The values below are calculated with LDA in VASP 6.6.1 and cover the maximum atomic spin moment and density of states near the Fermi level of 10 point defects in crystals that contain iron. All crystal structures are relaxed beforehand with PBEsol.

```
crystal	crystal structure	defect	max. spin moment of an atom (μB)	DOS within 0.4 eV of the Fermi level (states/eV per atom)
MnFe	CsCl type	6.25% Ni	1.618	1.573
YFe3	R-3m	11.1% Co	1.819	1.224
FeCo2Si	Heusler	Ru-doped, cell of 32 atoms	2.542	1.209
FeCoPt2	Cmmm	25% Ni	2.804	1.164
Fe9CoPt2	P2/m	11.1% Mn	2.805	1.059
MnFe3Ni12	P4/mmm	far pair of Co dopants, cell of 16 atoms	2.734	1.059
FePd3	Cu3Au type	Fe-on-Pd antisite, cell of 32 atoms	3.113	1.057
FeBi2	I4/mcm	Sn-doped, cell of 24 atoms	2.210	0.994
Fe11Si5	Pm-3m	Ni-doped, cell of 32 atoms	2.457	0.839
Li2Fe2AsP	Cmm2	Fe-on-P antisite, +1% biaxial strain in the (110) plane, cell of 24 atoms	2.507	0.675
```

The density of states near the Fermi level and the maximum atomic spin moment show no clear relation in this table. The maximum atomic spin moment separates YFe3 with 11.1% Co (1.819 μB) clearly from Ru-doped FeCo2Si (2.542 μB), even though their values of density of states near the Fermi level are nearly equal at 1.224 states/eV per atom and 1.209 states/eV per atom. Of all crystals listed, MnFe with 6.25% Ni shows the highest density of states near the Fermi level, at 1.573 states/eV per atom, while the Fe-on-P antisite in Li2Fe2AsP shows the lowest, at 0.675 states/eV per atom.